**Calculated maximum atomic spin moment, lattice parameter a and density of crystals with the Heusler structure**

The maximum atomic spin moment, lattice parameter a and density were calculated for 15 crystals with the Heusler structure. The method is PBEsol. The program is the unnamed code. The mean atomic mass comes from the formula, not from the calculations.

```
crystal,max. spin moment of an atom (μB),mean atomic mass (u),a (Å),density (g/cm³)
FeCo2Si,2.704,50.4,5.5476,7.851
TaRu2W,0.118,141.7,6.2277,15.590
Ti2VPt,0.789,85.4,6.1639,9.693
VRuGe2,1.864,74.3,6.0634,8.858
MnAlCo2,2.589,49.9,5.6248,7.457
TiAl2Pt,1.290,74.2,6.1803,8.354
MnCo2Sn,3.146,72.9,5.9006,9.425
EuAu2Sn,6.603,166.2,7.0296,12.708
Li2TmIn,1.356,74.4,6.8704,6.096
TmInAg2,1.365,124.9,6.8931,10.130
TmInCu2,1.435,102.7,6.5246,9.825
ErYCu2,2.542,95.8,6.8236,8.012
MnGaRu2,2.524,81.7,4.1841,10.505
TmInFe2,2.231,98.9,6.3848,10.091
TiCo2Sn,1.031,71.1,6.0064,8.719
```

The largest value of the density is 15.590 g/cm³, for TaRu2W. The smallest is 6.096 g/cm³, for Li2TmIn. Crystals with a higher mean atomic mass mostly have a higher density. Compare Li2TmIn and TiCo2Sn. Li2TmIn has a higher mean atomic mass, 74.4 u against 71.1 u. Yet its density is lower, 6.096 g/cm³ against 8.719 g/cm³. Why is Li2TmIn less dense than TiCo2Sn although its atoms are heavier? Its atoms take more room: 20.3 Å³ against 13.5 Å³. Density is mean atomic mass over volume per atom, so this decides it. Compare also ErYCu2 with MnCo2Sn. ErYCu2 has the higher mean atomic mass of the two (95.8 u and 72.9 u). Even so, the density of ErYCu2 is lower: 8.012 g/cm³, against 9.425 g/cm³ for MnCo2Sn. Density is mean atomic mass divided by volume per atom. ErYCu2 has heavier atoms than MnCo2Sn. But its volume per atom is 19.9 Å³, against 12.8 Å³. So ErYCu2 is the less dense one.